## Computed band gaps for crystals that contain chlorine

Using LDA in Quantum ESPRESSO, we calculated the band gaps of 10 crystals that contain chlorine, and the results are collected in the table below. The crystal structures had already been relaxed with r2SCAN before these calculations were made. The mean atomic mass needs no calculation of this kind, as it follows from the formula alone.

| crystal | band gap (eV) | mean atomic mass (u) |
|---|---|---|
| Li2ClF (P4/mmm) | 6.2 | 17.08 |
| Mg3Cu2Cl2O4 (I4/mmm) | 0.0 | 30.45 |
| RbKTiCl6 (F-43m) | 2.0 | 42.79 |
| K2PbClF6 (Fm-3m) | 0.0 | 43.48 |
| Co4AsC2Cl (P-6m2) | 0.0 | 46.27 |
| Rb2TiCl6 (Fm-3m) | 2.0 | 47.94 |
| YCl3 (P6_3/m) | 3.8 | 48.81 |
| Cs2SnCl6 (Fm-3m) | 2.5 | 66.36 |
| Cs2PbCl6 (Fm-3m) | 1.2 | 76.19 |
| Cs2TeI3Cl3 (Fmm2) | 1.6 | 97.83 |

The band gap and the mean atomic mass show no clear relation to each other here.